### Calculated volume per atom and density: crystals that contain selenium

Calculated volume per atom and density are given here for 10 crystals that contain selenium. The method is PET-OMat-S, and the program is UPET. Mean atomic masses come from the chemical formula alone.

```
crystal	structure	mean atomic mass (u)	volume per atom (Å³)	density (g/cm³)
MgZnSe2	Pca2_1	61.9	25.27	4.1
Mg4SnSe3S2	R-3m	51.7	21.07	4.1
Zn5SeS4	Cm	53.4	20.85	4.3
ScSnSe2I	I-4m2	89.7	34.15	4.4
BaNaAgSnSe4	C2	87.8	30.09	4.8
ZnCu2GeSe4	I-42m	72.6	22.54	5.3
Cd3Hg3SeS5	Cm	98.2	27.18	6.0
Zn2Sn2TeSe3	Pmmm	91.6	25.17	6.0
CdHg3Se4	P-43m	128.8	30.60	7.0
Cd3PbTe2Se2	R3m	119.7	27.76	7.2
```

- Of the crystals in the table, ScSnSe2I has the largest volume per atom, at 34.15 Å³. The smallest volume per atom belongs to Zn5SeS4, at 20.85 Å³.
- In most pairs of crystals, the one with the higher mean atomic mass also has the larger volume per atom.
- One exception is Cd3PbTe2Se2. Its mean atomic mass of 119.7 u exceeds the 89.7 u of ScSnSe2I. Its volume per atom, 27.76 Å³, is nevertheless smaller than the 34.15 Å³ of ScSnSe2I.
- Averaged over the 4 crystals that contain zinc, the volume per atom is 23.46 Å³. Averaged over the others, it is 28.48 Å³.